Density and volume per atom of crystals that contain antimony from calculation

Calculations with UPET 0.3.1 at the PET-OMat-S level yielded the density and volume per atom reported below for 11 crystals that contain antimony. The mean atomic mass requires no calculation, as it is fixed by the chemical formula.

```
crystal            mean atomic mass (u)  density (g/cm³)  volume per atom (Å³)
K3SbO4 (P-43n)                     37.9            2.927                21.494
Al4SbAs3 (Pmm2)                    56.8            3.759                25.095
MgSiSb2 (Pna2_1)                   74.0            3.954                31.068
AlGa2InSb4 (Pc)                    96.0            5.034                31.679
AlGaIn2Sb4 (Fmm2)                 101.7            5.090                33.171
NbSbTe8 (P422)                    123.5            6.069                33.803
GaIn3Sb2N2 (Pm)                    85.7            6.125                23.240
Ge4Bi3SbTe10 (Pm)                 128.6            6.333                33.724
Ta3SbO10 (Pmm2)                    58.9            7.635                12.810
FeMoSbP (Pm)                       76.1            8.019                15.766
Cu12Sn3Sb (Pmm2)                   77.5            8.818                14.600
```

The volume per atom and the mean atomic mass tend to increase together, so that crystals whose volume per atom is larger mostly show a higher mean atomic mass. Not all pairs follow the trend. For Al4SbAs3, the volume per atom is larger than for Cu12Sn3Sb (25.095 Å³ against 14.600 Å³), while the mean atomic mass of Al4SbAs3 (56.8 u) is lower than that of Cu12Sn3Sb (77.5 u). The volume per atom ranges from 12.810 Å³ for Ta3SbO10 to 33.803 Å³ for NbSbTe8.